Overview of volume per atom and density in crystals that contain titanium

The table lists the volume per atom and density of 19 crystals that contain titanium, calculated with PET-OMAD-S in UPET. Values of mean atomic mass follow from each formula and are not outputs of the calculations.

| crystal | structure | volume per atom (Å³) | density (g/cm³) | mean atomic mass (u) |
|---|---|---|---|---|
| TiSnO4 | Pnc2 | 11.09 | 5.752 | 38.43 |
| TiTaGe2O6 | Fm-3m | 11.96 | 6.526 | 47.01 |
| Sr2TiBr2N2 | I4/mmm | 19.63 | 4.965 | 58.70 |
| TiZnO3 | I4/mcm | 10.31 | 5.192 | 32.25 |
| ZrTiSe4 | I-4m2 | 23.26 | 5.414 | 75.83 |
| HfTiSn2O6 | Fm-3m | 12.74 | 7.296 | 55.98 |
| Sr3Ti2O7 | I4/mmm | 12.71 | 5.124 | 39.22 |
| HfTi7N4 | Imm2 | 12.43 | 6.342 | 47.47 |
| TiTaVN3 | Imm2 | 9.46 | 9.409 | 53.63 |
| TiAlWC | P6_3mc | 13.15 | 8.545 | 67.67 |
| Ti3Nb3Al2C4 | P3m1 | 12.77 | 5.683 | 43.69 |
| Ti6AlNi | Pm-3 | 15.21 | 5.087 | 46.61 |
| HfTi2 | P-6m2 | 18.10 | 8.384 | 91.41 |
| TiSi3O8 | Cmmm | 8.47 | 4.251 | 21.68 |
| ZrHfTi3W3Si8 | Pmm2 | 15.29 | 8.074 | 74.34 |
| TiCoNi2Ge4 | Pm | 13.92 | 7.676 | 64.34 |
| ZrTi2SiO8 | Cmmm | 10.22 | 4.644 | 28.59 |
| TiW3 | Cmmm | 15.69 | 15.861 | 149.85 |
| Ti3Co7Mo3 | R3m | 12.27 | 8.788 | 64.92 |

Crystals with a higher mean atomic mass mostly have a higher density as well, though not without exception. The tendency does not hold for ZrTiSe4 and TiTaVN3. With 75.83 u against 53.63 u, ZrTiSe4 leads in mean atomic mass, while its density of 5.414 g/cm³ is lower than the 9.409 g/cm³ of TiTaVN3. The atoms of ZrTiSe4 take up more room than those of TiTaVN3, with 23.26 Å³ against 9.46 Å³ per atom. That is why it is less dense despite its heavier atoms, since density is mean atomic mass over volume per atom.